## Shear modulus and density of crystals of space group I4/mmm

For 9 crystals of space group I4/mmm, we calculated the shear modulus and density with r2SCAN, using VASP. The results are collected in the following table. Unlike the other columns, the mean atomic mass is simply worked out from the formula.

| crystal | mean atomic mass (u) | shear modulus (GPa) | density (g/cm³) |
|---|---|---|---|
| Ca4P2O | 34.0 | 48.3 | 2.6 |
| V2Ga | 57.2 | 92.1 | 6.9 |
| Sc2FeGe2Sn4 | 85.1 | 31.1 | 6.6 |
| Ca4Bi2O | 84.9 | 33.9 | 5.3 |
| Al4Co2AgRu | 54.3 | 101.7 | 7.0 |
| InO | 65.4 | 26.7 | 5.9 |
| Sc2AlN3 | 26.5 | 169.8 | 4.2 |
| V2Al | 43.0 | 97.6 | 5.1 |
| V2In | 72.2 | 91.7 | 7.5 |

Crystals with a higher shear modulus mostly have a lower mean atomic mass. This does not hold for V2Ga and Ca4P2O. The shear modulus of V2Ga is higher (92.1 GPa against 48.3 GPa), but its mean atomic mass of 57.2 u is higher than the 34.0 u of Ca4P2O. Ca4Bi2O and InO form a further exception: Ca4Bi2O has the higher shear modulus of the two (33.9 GPa against 26.7 GPa), but its mean atomic mass is higher than that of InO (84.9 u against 65.4 u). The mean shear modulus is 123.0 GPa for the 3 crystals that contain aluminium and 54.0 GPa for all others.